6 crystals of space group P-4m2 that contain antimony, elastic constant C33, lattice parameter a, transverse speed of sound and elastic constant C11. All values calculated with MACE-MPA-0+D3(BJ) in MACE.

| crystal | C33 (GPa) | a (Å) | transverse speed of sound (km/s) | C11 (GPa) |
|---|---|---|---|---|
| GaAlSb2 | 78.4 | 4.34 | 2.31 | 101.25 |
| Al2GaInSb4 | 74.2 | 4.40 | 2.15 | 92.89 |
| GaIn3Sb2As2 | 68.4 | 4.39 | 1.92 | 86.24 |
| InAlSb2 | 67.0 | 4.47 | 2.01 | 85.51 |
| In2SbP | 64.6 | 4.39 | 1.87 | 84.09 |
| AlTlSb2 | 63.7 | 4.52 | 1.66 | 79.82 |

AlTlSb2 has the largest lattice parameter a in the table (4.52 Å), GaAlSb2 the smallest (4.34 Å). As a tendency, elastic constant C11 is lower in crystals whose lattice parameter a is larger. One exception: Al2GaInSb4, with lattice parameter a 4.40 Å, has an elastic constant C11 of 92.89 GPa, while In2SbP, with lattice parameter a 4.39 Å, has 84.09 GPa. So Al2GaInSb4 has the larger lattice parameter a but its elastic constant C11 is higher.